For 12 crystals of space group P6/mmm, maximum zone-centre phonon frequency without LO shift and Poisson's ratio were calculated with MACE-MPA-0, using MACE. The results are collected below.

```
crystal   max. phonon at Γ, no LO shift (cm⁻¹)  Poisson's ratio
SrSi2                                   288.52           0.3429
In2Ni3Ag                                210.58           0.3379
GaIr3Ge2                                236.99           0.3295
In2Ni3Sb                                214.70           0.3124
GaRh3Ge2                                246.32           0.3066
LaNi3B2                                 494.45           0.2959
LaRu3As2                                258.66           0.2945
KGa9Co2                                 300.68           0.2828
HfCo6Si6                                436.00           0.2728
GaCo3Ge2                                306.79           0.2717
KAl9Co2                                 399.27           0.2418
HfB2                                    720.01           0.1410
```

Poisson's ratio and maximum zone-centre phonon frequency without LO shift mostly change in opposite directions, with higher Poisson's ratios going along with lower maximum zone-centre phonon frequencies without LO shift. The trend does not always hold. SrSi2 has a higher Poisson's ratio than In2Ni3Sb (0.3429 against 0.3124), yet its maximum zone-centre phonon frequency without LO shift is higher: 288.52 cm⁻¹ compared with 214.70 cm⁻¹.